Crystals of three elements and their calculated maximum zone-centre phonon frequency without LO shift and volume per atom

Calculations with PET-OMat-S in UPET yielded the maximum zone-centre phonon frequency without LO shift and volume per atom of 8 crystals of three elements, which are listed below. The values of the mean atomic mass derive from the formula of each crystal, not from the calculations.

| crystal | max. phonon at Γ, no LO shift (cm⁻¹) | mean atomic mass (u) | volume per atom (Å³) |
|---|---|---|---|
| LiMgSb (P6_3mc) | 267 | 51.0 | 24.6 |
| In4Cu3Sn (P4mm) | 132 | 96.1 | 20.3 |
| Zr2Zn5Pd5 (Cm) | 308 | 86.8 | 16.4 |
| Ru4BiP (P4mm) | 459 | 107.4 | 16.3 |
| Ti2PtRh (P4/mmm) | 287 | 98.4 | 15.5 |
| BeAgP (P4/nmm) | 543 | 49.3 | 14.6 |
| MgZnO2 (P-4m2) | 592 | 30.4 | 12.3 |
| Ru3CN2 (Amm2) | 691 | 57.2 | 10.8 |

Of all entries, Ru3CN2 shows the highest maximum zone-centre phonon frequency without LO shift, 691 cm⁻¹, and In4Cu3Sn the lowest, 132 cm⁻¹. Crystals with a higher maximum zone-centre phonon frequency without LO shift tend to have a smaller volume per atom. Not all crystals follow this pattern. The maximum zone-centre phonon frequency without LO shift is higher for LiMgSb (267 cm⁻¹) than for In4Cu3Sn (132 cm⁻¹), whereas the volume per atom of LiMgSb (24.6 Å³) is larger than that of In4Cu3Sn (20.3 Å³).